Computed formation energy and lattice parameter a across crystals of space group P2/m that contain boron

For this table we calculated the formation energy and lattice parameter a of 10 crystals of space group P2/m that contain boron, using PBEsol as implemented in VASP 6.6.1. Unlike the other columns, the mean atomic mass is worked out from the formula alone.

<table>
<tr><th>crystal</th><th>formation energy (eV/atom)</th><th>a (Å)</th><th>mean atomic mass (u)</th></tr>
<tr><td>Sc2InBN4</td><td>-0.9168</td><td>5.36</td><td>34</td></tr>
<tr><td>YSc4BN6</td><td>-1.3293</td><td>5.55</td><td>30</td></tr>
<tr><td>CrCoB8</td><td>-0.2338</td><td>4.60</td><td>20</td></tr>
<tr><td>Y3Sc2BN6</td><td>-1.1800</td><td>5.82</td><td>38</td></tr>
<tr><td>CrRuB8</td><td>-0.1954</td><td>4.73</td><td>24</td></tr>
<tr><td>MnWB8</td><td>-0.2202</td><td>4.79</td><td>33</td></tr>
<tr><td>Y2ScBN4</td><td>-0.9059</td><td>5.84</td><td>36</td></tr>
<tr><td>MnFeB8</td><td>-0.2824</td><td>4.52</td><td>20</td></tr>
<tr><td>MnMoB8</td><td>-0.2491</td><td>4.78</td><td>24</td></tr>
<tr><td>MnCrB8</td><td>-0.3444</td><td>4.63</td><td>19</td></tr>
</table>

Among the crystals in the table, Y2ScBN4 has the largest lattice parameter a at 5.84 Å, and MnFeB8 has the smallest at 4.52 Å. Crystals with a larger lattice parameter a tend to have a higher mean atomic mass as well, though not in every case. One exception is MnCrB8. Its lattice parameter a is larger than that of MnFeB8 (4.63 Å against 4.52 Å), yet its mean atomic mass is lower (19 u against 20 u). For MnWB8 and MnMoB8 the lattice parameter a is almost the same (4.79 Å versus 4.78 Å), yet the mean atomic mass of MnWB8 is 33 u and that of MnMoB8 is 24 u.